Calculated defect formation energy and gap between filled and empty levels across point defects in crystals that contain nitrogen

For 9 point defects in crystals that contain nitrogen, the table gives the defect formation energy and gap between filled and empty levels that VASP yields at the r2SCAN level.

```
crystal,crystal structure,defect,defect formation energy (eV),gap between filled and empty levels (eV)
YScAlN3,Cm,"Sc-on-Y antisite (site 2 of 2), cell of 24 atoms",-0.77,0.83
AlGa2As2N,Pm,"Al interstitial, cell of 25 atoms",1.99,0.00
Ga3InN4,P3m1,"N vacancy (site 2 of 4), cell of 31 atoms",3.85,0.00
ScAl2InN4,P3m1,"In vacancy, cell of 31 atoms",5.81,0.24
BeSiN2,I-42d,"N interstitial, cell of 33 atoms",6.02,1.72
Ga3AlN4,P3m1,"Ga vacancy (site 2 of 3), cell of 31 atoms",7.13,0.64
Al2GaInN4,I-4,"Ga vacancy, cell of 31 atoms",7.38,0.00
Si3Sn3N8,C2,"Sn vacancy (site 2 of 2), cell of 27 atoms",7.38,0.51
BN,wurtzite,"B interstitial, cell of 49 atoms",14.63,1.23
```

The 4 crystals that contain gallium have a mean gap between filled and empty levels of 0.16 eV, the others one of 0.91 eV. In this table, the defect formation energy and the gap between filled and empty levels show no clear relation.

The study treats neutral defects only and takes the pure elements as the source and sink of exchanged atoms.